Defect formation energy and maximum shift of a host atom across silicon interstitials in crystals that contain carbon

Listed here are 13 silicon interstitials in crystals that contain carbon together with their defect formation energy and maximum shift of a host atom, each obtained from a PET-OMat-S calculation in UPET.

| crystal | crystal structure | defect | defect formation energy (eV) | max. shift of a host atom (Å) |
|---|---|---|---|---|
| Si3GeC2 | P3m1 | Si interstitial, cell of 25 atoms | 2.1 | 2.304 |
| Zr2SiC | Pmc2_1 | Si interstitial, cell of 33 atoms | 1.1 | 1.766 |
| Si3Sn2C | P3m1 | Si interstitial, cell of 25 atoms | 2.5 | 1.510 |
| Si5C3 | P-43m | Si interstitial, cell of 33 atoms | 3.0 | 1.500 |
| Si5C | P2/m | Si interstitial, cell of 25 atoms | 1.7 | 1.382 |
| SiSnC2 | P6_3mc | Si interstitial, cell of 33 atoms | 6.2 | 1.158 |
| Si4SnC5 | Cm | Si interstitial, cell of 31 atoms | 8.3 | 1.074 |
| Si3C | P-4m2 | Si interstitial, cell of 33 atoms | 2.0 | 1.028 |
| Si5SnC6 | P3m1 | Si interstitial, cell of 49 atoms | 6.1 | 1.021 |
| MoSi4C5 | P3m1 | Si interstitial, cell of 41 atoms | 1.7 | 0.250 |
| Si13C3 | Pm | Si interstitial, cell of 33 atoms | 2.6 | 0.248 |
| SiC | P6_3mc | Si interstitial, cell of 33 atoms | 9.0 | 0.183 |
| WSiC2 | P6_3mc | Si interstitial, cell of 33 atoms | 1.2 | 0.170 |

No crystal here exceeds the Si interstitial in Si3GeC2 in maximum shift of a host atom, and none falls below the Si interstitial in WSiC2, whose value of 0.170 Å compares with 2.304 Å for the Si interstitial in Si3GeC2. No consistent pattern links the maximum shift of a host atom to the defect formation energy among these crystals. The defects are neutral, and their energies refer to atoms exchanged with the pure elements.